**Crystals of space group Cmmm: minimum optical phonon frequency and maximum zone-centre phonon frequency without LO shift**

Below are minimum optical phonon frequency and maximum zone-centre phonon frequency without LO shift for 18 crystals of space group Cmmm. All values come from PBE calculations run in VASP 6.6.1.

| crystal | min. optical phonon at Γ (cm⁻¹) | max. phonon at Γ, no LO shift (cm⁻¹) |
|---|---|---|
| GeTeO4 | -88 | 657.18 |
| TiRe | 206 | 265.01 |
| NbV | 142 | 226.34 |
| SiSn3O8 | 123 | 754.66 |
| CaMgF4 | 68 | 459.66 |
| AlMo | 80 | 351.08 |
| MgCdF4 | 63 | 469.64 |
| Al4RuMo | -89 | 355.80 |
| TaAg | -32 | 156.87 |
| SnTeO4 | -84 | 628.89 |
| LuNbO4 | -187 | 767.02 |
| TiCO4 | -769 | 852.92 |
| TiNbAl6 | 162 | 374.61 |
| SiGe3O8 | 169 | 816.39 |
| MgSb2O6 | 111 | 749.12 |
| Mg3SnO4 | 65 | 536.11 |
| TaCrO4 | 64 | 760.98 |
| ZnAg3 | 38 | 181.09 |

At 852.92 cm⁻¹, the maximum zone-centre phonon frequency without LO shift of TiCO4 is the highest in the table. At 156.87 cm⁻¹, that of TaAg is the lowest. Knowing the maximum zone-centre phonon frequency without LO shift of a crystal in this table says little about its minimum optical phonon frequency. Splitting the table by whether the crystals contain oxygen gives a mean maximum zone-centre phonon frequency without LO shift of 724.81 cm⁻¹ for those 9 and 315.57 cm⁻¹ for the others. Where the table shows a negative phonon frequency, the mode is imaginary and the structure is not stable in this form.